## Formation energies computed for crystals that contain antimony

For 15 crystals that contain antimony, the formation energies given below were obtained from r2SCAN calculations performed with GPAW 26.7.0. Unlike the other columns, the mean atomic mass is determined by the formula alone and is not a result of the calculations.

\begin{tabular}{lrrr}
\hline
crystal & structure & mean atomic mass (u) & formation energy (eV/atom) \\
\hline
Ba3Sb & Fm-3m & 133 & -0.37 \\
In4Sb2AsP & Pc & 101 & -0.28 \\
Ga2In4Sb3As3 & C2 & 99 & -0.31 \\
AlGaInSb3 & Cm & 96 & -0.25 \\
Bi5Sb3Te12 & Pm & 147 & -0.17 \\
AlIn7Sb2N6 & Pm & 72 & -0.01 \\
Al2SbAs & P-6m2 & 63 & -0.11 \\
Ga2In2SbAs3 & Cm & 89 & -0.31 \\
In4SbAsP2 & P-4m2 & 90 & -0.32 \\
Cu2AgSbS4 & I-42m & 61 & -0.28 \\
LiSbS2 & I4\_1/amd & 48 & -0.77 \\
SnSb & CsCl type & 120 & 0.27 \\
InB5Sb4As2 & P3m1 & 67 & 0.25 \\
AlIn2Sb3 & C222 & 104 & -0.26 \\
BiSbTe3 & Immm & 143 & -0.01 \\
\hline
\end{tabular}

Within this set, the mean atomic mass does not vary in any consistent way with the formation energy. The formation energy is highest for SnSb (0.27 eV/atom) and lowest for LiSbS2 (−0.77 eV/atom).